Point defects in crystals that contain iodine, maximum gap near the Fermi level and maximum shift of a host atom

For 15 point defects in crystals that contain iodine I computed the maximum gap near the Fermi level and maximum shift of a host atom using PBE as implemented in GPAW. The values are collected below.

| crystal | crystal structure | defect | max. gap near the Fermi level (eV) | max. shift of a host atom (Å) |
|---|---|---|---|---|
| Na3LiI4 | P-43m | Li vacancy, cell of 31 atoms | 3.77 | 0.06 |
| Cs3SbAsI9 | P3m1 | H interstitial, cell of 29 atoms | 0.79 | 0.93 |
| Cd2PI | P3m1 | P vacancy, cell of 35 atoms | 0.86 | 2.76 |
| CsRbI2 | R-3m | Rb vacancy, cell of 27 atoms | 3.91 | 0.28 |
| LiGaAsI | R3m | As vacancy, cell of 27 atoms | 0.66 | 0.69 |
| GeI2 | – | I vacancy, sheet, cell of 35 atoms | 1.35 | 0.24 |
| LiI | wurtzite | Li interstitial, −1.2% biaxial strain in the (0001) plane, cell of 37 atoms | 3.34 | 0.47 |
| BaI2 | P-62m | Ba interstitial, cell of 28 atoms | 2.75 | 1.49 |
| Cs2HfI6 | Fm-3m | Hf vacancy, cell of 35 atoms | 0.64 | 1.93 |
| Li4PbSe2I2 | P4/mmm | Pb-on-I antisite (8-fold site), cell of 36 atoms | 0.24 | 0.06 |
| CsI | CsCl type | Cs vacancy, cell of 31 atoms | 3.74 | 0.25 |
| TlI | rock salt | I vacancy, cell of 31 atoms | 1.67 | 0.09 |
| K4I3Cl | Pm-3m | K interstitial, cell of 33 atoms | 3.83 | 1.11 |
| Zn2PI | – | Zn vacancy (3-fold site), sheet, cell of 35 atoms | 0.93 | 0.08 |
| SrI2 | fluorite | Sr vacancy, cell of 23 atoms | 3.16 | 0.12 |

In this set the maximum gap near the Fermi level does not follow the maximum shift of a host atom in any clear way.